## Calculated minimum direct gap, density and mean nearest-neighbour distance of crystals of space group P-42m

For 15 crystals of space group P-42m, the table gives the minimum direct gap, density and mean nearest-neighbour distance as calculated with PBE. The calculations were run in VASP. The mean atomic mass is taken from the formula of each crystal and does not come from the calculations. Whether each of these crystals can be made is not something these calculations show, and some exist only on paper.

```
crystal       minimum direct gap (eV)  density (g/cm³)  mean atomic mass (u)  mean nearest-neighbour distance (Å)
CaCdHg6S8                         0.2              6.1                   101                                2.598
CaCdSn6S8                         0.5              3.5                    70                                2.733
AlGaIn2N4                         0.7              5.9                    48                                1.998
GeSnC6                            0.9              5.7                    33                                1.773
AlGaIn2P4                         1.2              4.0                    56                                2.443
AlGa6InN8                         1.4              5.8                    42                                1.964
Li2HgI4                           1.6              4.5                   103                                2.801
CaZn6CdS8                         1.9              3.8                    50                                2.408
NaLi2ZrCuSe4                      2.3              3.5                    56                                2.603
Hf2TiSnO8                         3.2              8.2                    54                                1.984
ScAl5Ga2N8                        3.3              3.9                    27                                1.929
ZrHf2TiO8                         3.4              7.9                    52                                2.005
Li2MgI4                           3.6              3.4                    78                                2.775
ZrHf2GeO8                         3.9              8.2                    54                                1.971
ZrHf3O8                           4.5              9.2                    63                                2.063
```

There is no clear connection here between the density and the minimum direct gap.